# Density and volume per atom across a set of crystals of three elements

Using UPET 0.3.1 with PET-OMat-S, the density and volume per atom were calculated for 9 crystals of three elements. The table below shows what came out. The mean atomic mass is not a result of the calculations. It follows directly from the chemical formula.

| crystal | structure | density (g/cm³) | volume per atom (Å³) | mean atomic mass (u) |
|---|---|---|---|---|
| Sr3SiSe | P3m1 | 3.46 | 35.507 | 74 |
| Ca2Cr2O5 | Pbam | 3.98 | 12.260 | 29 |
| Cd3HgAs8 | C222 | 5.86 | 26.875 | 95 |
| KCdSb | P6_3mc | 3.72 | 40.648 | 91 |
| MgV2O4 | Imma | 4.04 | 11.160 | 27 |
| Co3Rh3Ru2 | P3m1 | 10.98 | 13.000 | 86 |
| Cs2CdCl4 | I4/mmm | 3.48 | 35.452 | 74 |
| Ni2PtSi3 | P-4m2 | 7.88 | 13.935 | 66 |
| HfSnO4 | R-3m | 8.97 | 11.148 | 60 |

Among these crystals, the volume per atom is largest for KCdSb, where it reaches 40.648 Å³. It is smallest for HfSnO4, at 11.148 Å³. In this table, a larger volume per atom mostly comes with a higher mean atomic mass. We should read this as a tendency, since not every pair of crystals follows it. We can see an exception when we compare Sr3SiSe with Cd3HgAs8. Sr3SiSe has the larger volume per atom (35.507 Å³ against 26.875 Å³), and yet its mean atomic mass of 74 u is lower than the 95 u of Cd3HgAs8. It is instructive to compare MgV2O4 with HfSnO4. Their volume per atom is almost the same (11.160 Å³ and 11.148 Å³), yet the mean atomic mass is 27 u for MgV2O4 and 60 u for HfSnO4.